The following table summarises calculated band gaps for 9 crystals that contain oxygen, obtained with PBEsol+U in VASP. The geometries were taken from an earlier relaxation with HSE06. Of the quantities in the table, the mean atomic mass is the one that follows from the formula rather than from a calculation.

```
crystal            mean atomic mass (u)  band gap (eV)
Lu2NiO4 (I4/mmm)                     68          2.175
La2NiO4 (I4/mmm)                     57          1.906
MnWO4 (P2/c)                         50          2.229
MgMnW2O8 (P2)                        48          2.435
MgWO4 (P2/c)                         45          3.342
BaCaTi2O6 (Pmm2)                     37          2.574
Ca2Ti2S3O3 (Fmm2)                    32          1.022
CaTiO3 (I4/mcm)                      27          2.684
Mg4VO5 (I4/m)                        23          1.792
```

The two ends of the range in band gap are marked by MgWO4, with 3.342 eV, and by Ca2Ti2S3O3, with 1.022 eV. No clear relation between the band gap and the mean atomic mass is apparent in this table.